For 10 crystals that contain cadmium we calculated the formation energy and volume per atom with PBEsol, using GPAW 26.7.0, and collected the results in the table below.

```
crystal	structure	formation energy (eV/atom)	volume per atom (Å³)
CdPbS2	P3m1	-0.45	28.9
Rb2CdI4	I4/mmm	-1.25	44.4
GaCdPd10As2	Pmmm	-0.45	15.5
LiCd7	P-6m2	-0.05	19.8
TiCdSeO2	P4/mmm	-1.65	15.5
CdTe	P3_121	-0.30	30.0
CdCu2SnSe4	I-4	-0.34	24.1
LiCdAu6	P4/mmm	-0.25	16.9
Mg2Cd	antifluorite	0.04	24.5
Sr2InCdHg4	R-3m	-0.44	25.3
```

In this table the formation energy and the volume per atom show no clear relation.